For 18 crystals of space group Amm2 I calculated the band gaps with HSE06@PBE, using GPAW 26.7.0. The results are in the table. Structure relaxation was done earlier, with PBE. Mean atomic mass is taken from the formula and is not an output of the runs.

```
crystal       mean atomic mass (u)  band gap (eV)
Na2LiS3                         25            1.6
MgCd3Te4                       109            1.6
AlGa3As2P2                      56            1.8
CaZn3Te4                        93            1.8
Ga4AsP3                         56            1.9
KHf2AlS5O                       60            2.1
CaZn3Se4                        69            2.2
CaZn3O4                         38            2.8
CaZn3S4                         46            3.0
ZrHf2GeO8                       54            4.0
NaLiTa2O6                       49            4.4
NaYZr2O6                        39            4.9
SrHf2PbO6                       75            4.9
CsLaZrHfO6                      64            5.1
Ba2CaZr2HfO9                    55            5.2
Ba2CaZrHf2O9                    60            5.3
Li8SiGeO8                       16            6.3
ZrHf3O8                         63            6.4
```

I see no clear relation between band gap and mean atomic mass in this table. Li8SiGeO8 and ZrHf3O8 have nearly the same band gap (6.3 eV and 6.4 eV) but clearly different mean atomic masses: 16 u and 63 u.